# Results for crystals that contain fluorine: minimum direct gaps

The table below lists the minimum direct gaps of 11 crystals that contain fluorine, calculated with HSE06@PBE in GPAW 26.7.0. The geometries used here come from an earlier relaxation with PBEsol. Unlike the other columns, the mean atomic mass is taken from the formula rather than from any calculation.

| crystal | mean atomic mass (u) | minimum direct gap (eV) |
|---|---|---|
| LaH2F (P6/mmm) | 39.98 | 3.304 |
| Na2ClF (R-3m) | 25.11 | 5.632 |
| YOF (R-3m) | 41.30 | 6.832 |
| SrClF (P4/nmm) | 47.36 | 7.335 |
| CsRbF2 (P4/mmm) | 64.09 | 7.345 |
| KSbF6 (P4_2/mcm) | 34.36 | 7.506 |
| K2NaInF6 (Fm-3m) | 33.00 | 7.678 |
| BaF2 (P-62m) | 58.44 | 8.594 |
| CsAlF4 (I-4m2) | 39.31 | 9.011 |
| CsYF4 (R-3m) | 49.63 | 9.320 |
| SrCa2F6 (P-3m1) | 31.31 | 9.473 |

LaH2F shows the smallest minimum direct gap (3.304 eV), and SrCa2F6 the largest (9.473 eV). In this set of crystals, the minimum direct gap and the mean atomic mass do not appear to be related in any clear way. CsYF4 and SrCa2F6 have nearly the same minimum direct gap (9.320 eV and 9.473 eV), but clearly different mean atomic masses (49.63 u and 31.31 u).